Calculated density of states near the Fermi level and mean nearest-neighbour distance for films with (0001) faces

Below are the density of states near the Fermi level and mean nearest-neighbour distance of 11 films with (0001) faces. Each value was computed with PBEsol in Quantum ESPRESSO 7.5.

\begin{tabular}{lrrrr}
\hline
crystal & crystal structure & film & DOS within 0.2 eV of the Fermi level (states/eV per atom) & mean nearest-neighbour distance (Å) \\
\hline
In(0001) & P6\_3/mmc & 5.4 Å & 0.66 & 3.30 \\
LiAu(0001) & – & 10 Å, Au at the surface & 0.34 & 2.58 \\
Zr3Nb2(0001) & – & 13 Å, Nb at the surface & 1.75 & 2.97 \\
Nb2WMo2(0001) & R-3m & 4.6 Å & 1.20 & 2.49 \\
Ag(0001) & hcp & 9.5 Å & 0.31 & 2.86 \\
Tc(0001) & hcp & 13.2 Å & 0.79 & 2.59 \\
Fe3Ni2(0001) & R-3m & 8.1 Å & 1.28 & 2.32 \\
TaW2Mo4(0001) & – & 13 Å, Ta at the surface & 0.79 & 2.63 \\
Cu(0001) & P6\_3/mmc & 14.5 Å & 0.33 & 2.51 \\
IrRu2(0001) & CdI2 type & 13.2 Å & 1.17 & 2.64 \\
LiFe6Ge4(0001) & R-3m & 19.1 Å & 0.81 & 2.43 \\
\hline
\end{tabular}

In this set of crystals, density of states near the Fermi level and mean nearest-neighbour distance appear to be unrelated. No crystal in the table exceeds the mean nearest-neighbour distance of In(0001), which is 3.30 Å, and none falls below that of Fe3Ni2(0001), which is 2.32 Å.